### Computed effective electron mass, effective hole mass and band gap for crystals that contain phosphorus

The table lists effective electron mass, effective hole mass and band gap for 10 crystals that contain phosphorus, calculated with optB88-vdW in CP2K. Geometry came from a prior PBEsol relaxation. The mass column is derived from the formula alone.

```
crystal           mean atomic mass (u)  electron mass (mₑ)  hole mass (mₑ)  band gap (eV)
As2PN5 (Cm)                      31.36                0.33             1.5            1.9
Li9PN2 (R-3m)                    10.12                0.36             1.1            1.2
Li9P2N (R-3m)                    11.53                0.37             0.9            1.2
Li3P (P6/mmm)                    12.95                0.36             0.7            1.1
AlP (wurtzite)                   28.98                0.32             0.5            2.1
Al6P5N (P31m)                    27.56                0.39             0.4            1.7
Al3AsP2 (P3m1)                   36.30                0.33             0.3            1.5
GaBP2 (R3m)                      35.62                0.33             0.3            0.5
AlGa4As3P2 (R3m)                 59.26                0.08             0.2            0.8
Ga5As4P (R3m)                    67.93                0.04             0.1            0.5
```

The table shows mean atomic mass falling as effective hole mass rises. Crystals with a larger effective hole mass mostly have a lower mean atomic mass. The tendency does not hold for As2PN5 and Li3P. Despite a larger effective hole mass (1.5 mₑ against 0.7 mₑ), As2PN5 has a higher mean atomic mass, 31.36 u against 12.95 u. Mean effective hole mass: 1.0 mₑ for the 4 crystals that contain nitrogen, 0.3 mₑ for the rest.